# Results for point defects in crystals that contain platinum: distance to the site's neighbours, change in volume per atom and density of states near the Fermi level

This table contains distance to the site's neighbours, change in volume per atom and density of states near the Fermi level of 17 point defects in crystals that contain platinum, computed at the r2SCAN level with VASP.

| crystal | crystal structure | defect | mean distance to neighbours (Å) | change in volume (%) | DOS within 0.4 eV of the Fermi level (states/eV per atom) |
|---|---|---|---|---|---|
| Pt | fcc | Mo-doped, cell of 27 atoms | 2.75 | −0.1 | 1.311 |
| InPt7 | Fm-3m | Ga-doped, cell of 64 atoms | 2.77 | −0.5 | 1.111 |
| V3Pt | Pm-3n | 16.7% Hf | 2.86 | 6.9 | 1.070 |
| TiPt8 | I4/mmm | 12.5% Au | 2.83 | 1.7 | 0.776 |
| PtMo | Pmma | 25% Au | 2.80 | 1.7 | 0.654 |
| LaInPt | P-62m | 11.1% Pb | 3.28 | 0.5 | 0.584 |
| NiPt4Mo2Si5 | Pm | Ge-doped, cell of 24 atoms | 2.62 | 0.6 | 0.432 |
| PtBi2 | P31m | 5.56% Pb | 2.80 | −0.3 | 0.391 |
| Al3NiPtRh | P4mm | Ga-doped, cell of 24 atoms | 2.79 | 0.2 | 0.364 |
| Al2PtRu | Heusler | Au-doped, cell of 32 atoms | 2.64 | 0.8 | 0.359 |
| BaPtSi3 | I4mm | K-doped, cell of 25 atoms | 3.34 | −1.1 | 0.314 |
| CoNi2PtSi4 | P2_1/m | 12.5% Zn | 2.54 | 0.6 | 0.296 |
| PtSi | Pnma | 6.25% Zr | 2.77 | 1.4 | 0.282 |
| Co2NiPtSi4 | Pm | 6.25% Al | 2.50 | 0.5 | 0.247 |
| PtSb2 | Pa-3 | 6.25% Pb | 2.80 | 0.8 | 0.233 |
| AlCuPt2 | P4/mmm | 25% Si | 2.69 | −0.3 | 0.216 |
| Pt3IrSi4 | Pm | 12.5% Ga | 2.63 | 0.7 | 0.191 |

The change in volume per atom ranges from −1.1 % for K-doped BaPtSi3 to 6.9 % for V3Pt with 16.7% Hf. Across the table, the change in volume per atom shows no clear dependence on the distance to the site's neighbours. The crystals V3Pt with 16.7% Hf and TiPt8 with 12.5% Au have nearly the same distance to the site's neighbours (2.86 Å and 2.83 Å) but clearly different values of change in volume per atom (6.9 % and 1.7 %).